Calculations with PBE+D3(BJ) in the unnamed code gave the change in volume per atom and maximum gap near the Fermi level of 8 tellurium-doped crystals, which are listed here.

| crystal | crystal structure | defect | change in volume (%) | max. gap near the Fermi level (eV) |
|---|---|---|---|---|
| WSeS | C2/m | Te-doped, cell of 24 atoms | 1.72 | 0.8 |
| Ga3InSe4 | P3m1 | Te-doped, cell of 32 atoms | 1.45 | 0.5 |
| SnSeS | P2/m | Te-doped, cell of 24 atoms | 1.69 | 0.5 |
| AgBiP2Se6 | R-3 | Te-doped, cell of 40 atoms | 0.85 | 1.0 |
| ZrHfBr8 | P2 | Te-doped, cell of 40 atoms | 0.61 | 1.2 |
| WMoSe2S2 | Cm | Te-doped, cell of 36 atoms | 2.53 | 0.8 |
| ZrS2 | CdI2 type | Te-doped, cell of 27 atoms | 2.58 | 0.5 |
| ScCl3 | R-3 | Te-doped, +1.5% biaxial strain in the (0001) plane, cell of 32 atoms | 1.40 | 1.4 |

Across the table, the maximum gap near the Fermi level generally falls as the change in volume per atom rises. The tendency does not hold for Te-doped WMoSe2S2 and Te-doped Ga3InSe4. Although Te-doped WMoSe2S2 has the larger change in volume per atom, 2.53 % compared with 1.45 %, its maximum gap near the Fermi level of 0.8 eV is larger than the 0.5 eV of Te-doped Ga3InSe4. The 4 crystals that contain sulfur have a mean maximum gap near the Fermi level of 0.7 eV, the others one of 1.0 eV.